## Crystals of space group P321: calculated density, mean nearest-neighbour distance and formation energy

Below are calculated values of the density, mean nearest-neighbour distance and formation energy for 9 crystals of space group P321. The method is PBE, and the program is GPAW. Densities from PBE are usually slightly too low. This is because the volumes are slightly larger than measured.

| crystal | density (g/cm³) | mean nearest-neighbour distance (Å) | formation energy (eV/atom) |
|---|---|---|---|
| Cu3WPb3Sb2O14 | 6.78 | 1.978 | −1.116 |
| Zn3WPb3Sb2O14 | 6.64 | 1.976 | −1.414 |
| Cd3WPb3Sb2O14 | 6.44 | 2.000 | −1.320 |
| Mg3WPb3Sb2O14 | 6.10 | 1.975 | −1.766 |
| Na3Sc3Ag6As4P2 | 5.71 | 2.695 | −0.547 |
| NaScAg2AsP | 5.60 | 2.687 | −0.541 |
| SiGeO4 | 2.63 | 1.686 | −2.105 |
| SiCO4 | 2.47 | 1.488 | −1.564 |
| ZrSiO4 | 2.43 | 1.766 | −2.916 |

As a tendency, the mean nearest-neighbour distance is larger in crystals whose formation energy is higher. This does not hold for every pair. SiCO4 and ZrSiO4 go against this tendency. The formation energy of SiCO4 is higher, −1.564 eV/atom against −2.916 eV/atom. Yet its mean nearest-neighbour distance is smaller, 1.488 Å against 1.766 Å. Of all crystals in the table, NaScAg2AsP has the highest formation energy, at −0.541 eV/atom. The lowest formation energy belongs to ZrSiO4, at −2.916 eV/atom.